# Lattice parameter c, formation energy and density of crystals of space group P2_1/m that contain phosphorus

We calculated lattice parameter c, formation energy and density for 12 crystals of space group P2_1/m that contain phosphorus with MACE-MPA-0, using MACE, and put the results in the table below. The mean atomic mass follows directly from the chemical formula, so no calculation was needed for it.

```
crystal,mean atomic mass (u),c (Å),formation energy (eV/atom),density (g/cm³)
SiGe2P4,42.46,10.13,0.154,3.12
ZrHfCuP,91.06,7.41,-0.817,9.08
ZrHfCoP,89.91,7.32,-0.937,9.16
Hf2CoP,111.72,7.32,-0.940,11.57
Zr2CoP,68.09,7.41,-0.949,6.83
ZrHfPdP,101.78,7.48,-0.958,9.60
ZrHfNiP,89.85,7.35,-0.984,9.11
Zr2NiP,68.03,7.38,-1.008,6.80
ZrHfPtP,123.94,7.58,-1.128,11.48
Na2SnPCO7,26.64,9.27,-1.997,3.10
RbPH2O4,22.81,7.59,-2.002,2.66
CsPH2O4,28.74,8.12,-2.014,3.10
```

- Crystals with a larger lattice parameter c mostly have a lower density.
- It doesn't hold for ZrHfPtP compared with Zr2NiP. Its lattice parameter c is larger (7.58 Å against 7.38 Å), yet its density, at 11.48 g/cm³, is higher than that of Zr2NiP, at 6.80 g/cm³.
- If you split off the 7 crystals that contain zirconium, their average lattice parameter c is 7.42 Å, compared with 8.49 Å for the others.
- The lattice parameter c of Hf2CoP is 7.32 Å, that of Zr2CoP is 7.41 Å, so hardly any difference. Their density, though, is 11.57 g/cm³ versus 6.83 g/cm³.
- Look at ZrHfNiP 7.35 Å, ZrHfPdP 7.48 Å, ZrHfPtP 7.58 Å. Only one element changes, going down the group, and lattice parameter c goes up steadily.